**Calculated values of density of states near the Fermi level, band gap and volume per atom for crystals that contain strontium**

For 16 crystals that contain strontium, the density of states near the Fermi level, band gap and volume per atom were calculated with PBEsol, using the unnamed plane-wave code, and are given in the following table. The mean atomic mass is determined by the formula alone and requires no calculation.

| crystal | mean atomic mass (u) | DOS within 0.2 eV of the Fermi level (states/eV per atom) | band gap (eV) | volume per atom (Å³) |
|---|---|---|---|---|
| SrAg2 (Imma) | 101.12 | 0.35 | 0.0 | 24.51 |
| Sr2HfRuO6 (I4/m) | 55.08 | 0.27 | 0.0 | 12.69 |
| SrCuO2 (P4/mmm) | 45.79 | 0.18 | 0.0 | 12.92 |
| SrLaTi2O6 (I-42m) | 41.83 | 0.27 | 0.0 | 11.83 |
| SrMgOsO4 (I4mm) | 52.31 | 0.37 | 0.0 | 12.55 |
| SrPtSb (P-6m2) | 134.82 | 0.48 | 0.0 | 26.12 |
| KSrHf2O6 (P4/mmm) | 57.97 | 0.61 | 0.0 | 14.01 |
| SrPdAs (P6_3/mmc) | 89.65 | 0.71 | 0.0 | 23.08 |
| SrCaTa2O6 (P4/mmm) | 58.56 | 0.23 | 0.0 | 12.80 |
| SrGa2Ag3 (P6/mmm) | 91.78 | 0.49 | 0.0 | 20.24 |
| SrReTeO6 (P312) | 55.27 | 0.43 | 0.0 | 14.69 |
| SrGe2 (P6/mmm) | 77.63 | 0.43 | 0.0 | 24.89 |
| SrVP2 (I4/mmm) | 50.13 | 0.57 | 0.0 | 18.90 |
| Sr2LiPt (R3m) | 94.32 | 0.66 | 0.0 | 31.44 |
| SrFeTeO (Cmcm) | 71.77 | 0.64 | 0.0 | 21.64 |
| Sr2RuGeO6 (I4/m) | 44.49 | 0.42 | 0.0 | 11.53 |

The volume per atom ranges from 11.53 Å³ for Sr2RuGeO6 to 31.44 Å³ for Sr2LiPt. A larger volume per atom goes, as a rule, with a higher mean atomic mass. Of SrVP2 and SrCaTa2O6, it is SrVP2 that has the larger volume per atom (18.90 Å³, against 12.80 Å³ for SrCaTa2O6). Its mean atomic mass, however, is lower: 50.13 u against 58.56 u. Another case of this kind concerns SrCuO2 and Sr2HfRuO6. Although the volume per atom of SrCuO2 (12.92 Å³) is larger than that of Sr2HfRuO6 (12.69 Å³), the mean atomic mass of SrCuO2, 45.79 u, is lower than the 55.08 u found for Sr2HfRuO6.